Listed here are 6 crystals that contain platinum together with their Fermi velocity and density of states near the Fermi level, which were computed with WC using Elk. The geometries were taken from an earlier relaxation with PBE. Unlike the other columns, the mean atomic mass is derived from the formula rather than calculated.

| crystal | structure | mean Fermi velocity (×10⁵ m/s) | mean atomic mass (u) | DOS within 0.2 eV of the Fermi level (states/eV per atom) |
|---|---|---|---|---|
| TiPt | CsCl type | 3.87 | 121 | 1.429 |
| Pd3Pt | Cu3Au type | 2.67 | 129 | 1.983 |
| CuPt | R-3m | 7.14 | 129 | 0.444 |
| ZnPt | P4/mmm | 11.06 | 130 | 0.223 |
| PtGe | zinc blende | 9.13 | 134 | 0.440 |
| CuPt3 | Pmmm | 2.65 | 162 | 1.391 |

The Fermi velocity is highest for ZnPt, at 11.06 ×10⁵ m/s, and lowest for CuPt3, at 2.65 ×10⁵ m/s. There is a general tendency for the Fermi velocity to be lower in crystals whose density of states near the Fermi level is higher. This is not without exceptions. TiPt, whose density of states near the Fermi level of 1.429 states/eV per atom is higher than that of CuPt3 (1.391 states/eV per atom), has a Fermi velocity of 3.87 ×10⁵ m/s, which is higher than the 2.65 ×10⁵ m/s of CuPt3.